Calculated volume per atom, density and formation energy for 8 crystals that contain potassium. Method PBEsol, program Quantum ESPRESSO 7.5.

```
crystal,volume per atom (Å³),density (g/cm³),formation energy (eV/atom)
CsK (P4/mmm),86.34,1.7,0.003
KIn9CoNi (P-6m2),23.03,7.1,-0.123
Rb3KBi8 (P-4m2),35.75,7.6,-0.315
CsK3Pb2O6 (Pm),19.55,5.4,-1.281
K3BrCl2 (I4/mmm),32.02,2.3,-1.948
K2NbVO6 (P4/mmm),11.77,4.5,-2.382
K2SnPbF6 (P4/mmm),20.88,4.1,-2.394
KHf2BiO6 (Fm-3m),13.61,8.6,-2.596
```

Where the formation energy is higher, the volume per atom is mostly larger too. Exception: KIn9CoNi has the higher formation energy (−0.123 eV/atom vs −0.315 eV/atom for Rb3KBi8), but its volume per atom is smaller (23.03 Å³ vs 35.75 Å³). Averaged over the 3 crystals that contain oxygen, the volume per atom is 14.98 Å³. Over the rest it is 39.60 Å³.